# The ionisation energy and band gap of films with (110) faces from calculation

Gathered in the table are 12 films with (110) faces, together with their ionisation energy and band gap as calculated with Quantum ESPRESSO using PBEsol.

| crystal | crystal structure | film | ionisation energy (eV) | band gap (eV) |
|---|---|---|---|---|
| Ba2AgSb(110) | Heusler | 11.6 Å | 2.9 | 0.2 |
| InSb(110) | zinc blende | 13.9 Å | 4.5 | 0.5 |
| BaTe(110) | – | 10 Å, Ba at the surface | 4.1 | 1.5 |
| ZnO(110) | zinc blende | 4.8 Å | 5.9 | 1.5 |
| BaS(110) | rock salt | 11.2 Å | 3.7 | 1.6 |
| Sc2Al5N7(110) | – | 11 Å, Sc at the surface | 3.5 | 1.6 |
| ZnCd2Te3(110) | Cmc2_1 | 8.8 Å | 5.4 | 1.7 |
| ZnS(110) | zinc blende | 15.1 Å | 6.0 | 2.3 |
| Ba2YTaO6(110) | Fm-3m | 11.9 Å | 5.3 | 2.5 |
| SnSiO4(110) | C222_1 | 5.1 Å | 8.3 | 2.7 |
| Li2S(110) | antifluorite | 16.0 Å | 5.4 | 3.4 |
| SrGeF6(110) | Fm-3m | 5.9 Å | 8.6 | 5.5 |

The data suggest that the ionisation energy is generally higher in crystals whose band gap is larger. A counterexample is provided by Sc2Al5N7(110), whose band gap is larger than that of InSb(110) (1.6 eV against 0.5 eV) while its ionisation energy is lower (3.5 eV against 4.5 eV). Those 4 crystals in the table that contain barium show a mean ionisation energy of 4.0 eV, the rest one of 6.0 eV. Ba2AgSb(110) has the lowest ionisation energy in the table, 2.9 eV, whereas that of SrGeF6(110), 8.6 eV, is the highest.